For 6 crystals of space group P3m1, we calculated the band gaps with PW91, using Quantum ESPRESSO 7.5, and the results are collected in the table below. Before these calculations, the structures had been relaxed with PBEsol. The mean atomic mass in the table is not a calculated result, but follows directly from the chemical formula.

```json
[
  {"crystal": "Zn3HgS4", "mean atomic mass (u)": 65.6, "band gap (eV)": 0.87},
  {"crystal": "ScBN2", "mean atomic mass (u)": 20.9, "band gap (eV)": 2.00},
  {"crystal": "ScGaN2", "mean atomic mass (u)": 35.7, "band gap (eV)": 2.22},
  {"crystal": "ScInN2", "mean atomic mass (u)": 46.9, "band gap (eV)": 1.47},
  {"crystal": "ScAlN2", "mean atomic mass (u)": 25.0, "band gap (eV)": 3.29},
  {"crystal": "Ge2SnPb4C3", "mean atomic mass (u)": 112.9, "band gap (eV)": 0.00}
]
```

In general, the mean atomic mass is lower where the band gap is larger, although the trend is not strict. Compare ScGaN2 with ScBN2. The band gap is larger for ScGaN2 (2.22 eV against 2.00 eV), but the mean atomic mass of ScGaN2 is higher (35.7 u against 20.9 u). Along ScBN2 2.00 eV, ScAlN2 3.29 eV, ScGaN2 2.22 eV, ScInN2 1.47 eV, in which only one element changes down its group, the band gap follows no steady trend. The largest band gap in the table belongs to ScAlN2 (3.29 eV), and the smallest belongs to Ge2SnPb4C3 (0.00 eV).